For 8 crystals of three elements, the net spin moments per atom were calculated with PBE+U in GPAW and collected in the table below. The crystal structures had been relaxed with PBEsol before these calculations. The mean atomic mass in the table was not a result of the calculations but followed from the formula.

```
crystal,mean atomic mass (u),net moment per atom (μB)
MgCuO2 (P3m1),29.96,0.25
MnZnO2 (P3m1),38.08,1.25
FeBO3 (R-3c),22.93,1.00
VMnO3 (R32),30.78,1.20
TiVO4 (P-42_1m),27.13,0.17
VBO3 (R-3c),21.95,0.40
Ni3TeO6 (R3),39.97,0.20
TaVO4 (Cmc2_1),49.31,0.33
```

The net spin moment per atom was largest for MnZnO2 and smallest for TiVO4, with values of 1.25 μB and 0.17 μB. No clear connection between the net spin moment per atom and the mean atomic mass appeared in these data.